**Values of elastic constant C11, effective electron mass and elastic constant C12 for crystals of two elements**

This table gives calculated elastic constant C11, effective electron mass and elastic constant C12 for 14 crystals of two elements. The calculations used r2SCAN and were run in the unnamed code.

<table>
<tr><th>crystal</th><th>C11 (GPa)</th><th>electron mass (mₑ)</th><th>C12 (GPa)</th></tr>
<tr><td>ZnTe (R3m)</td><td>85.63</td><td>0.114</td><td>35.68</td></tr>
<tr><td>ZnO (P6_3mc)</td><td>209.62</td><td>0.182</td><td>133.29</td></tr>
<tr><td>CuBr (zinc blende)</td><td>57.91</td><td>0.189</td><td>45.42</td></tr>
<tr><td>ZnS (R3m)</td><td>129.19</td><td>0.196</td><td>58.77</td></tr>
<tr><td>GeO2 (rutile)</td><td>327.91</td><td>0.263</td><td>185.50</td></tr>
<tr><td>Si13C (R3)</td><td>217.27</td><td>0.272</td><td>54.75</td></tr>
<tr><td>CuCl (zinc blende)</td><td>64.02</td><td>0.273</td><td>53.35</td></tr>
<tr><td>Si11Sn (R3)</td><td>183.11</td><td>0.274</td><td>49.77</td></tr>
<tr><td>Ge3C5 (P-43m)</td><td>423.08</td><td>0.316</td><td>121.94</td></tr>
<tr><td>RuS2 (Pa-3)</td><td>430.72</td><td>0.367</td><td>59.59</td></tr>
<tr><td>GeC (P3m1)</td><td>429.64</td><td>0.419</td><td>89.53</td></tr>
<tr><td>SiO2 (rutile)</td><td>452.92</td><td>0.443</td><td>202.77</td></tr>
<tr><td>ZrO2 (I4_1/amd)</td><td>335.40</td><td>0.646</td><td>109.23</td></tr>
<tr><td>HfO2 (P4_2/nmc)</td><td>396.04</td><td>0.876</td><td>247.18</td></tr>
</table>

In most cases, a crystal with a higher elastic constant C11 than another also has the larger effective electron mass of the two. The tendency does not hold for ZnO and CuCl: ZnO has the higher elastic constant C11 of the two, 209.62 GPa against 64.02 GPa, but its effective electron mass, 0.182 mₑ, is smaller than that of CuCl, 0.273 mₑ. A further exception is GeO2, whose elastic constant C11 of 327.91 GPa is higher than the 183.11 GPa of Si11Sn, yet whose effective electron mass of 0.263 mₑ is smaller than that of Si11Sn (0.274 mₑ). Among these crystals, HfO2 shows the largest effective electron mass (0.876 mₑ), while ZnTe shows the smallest (0.114 mₑ). The 3 crystals that contain zinc have a mean effective electron mass of 0.164 mₑ, compared with 0.394 mₑ for the rest.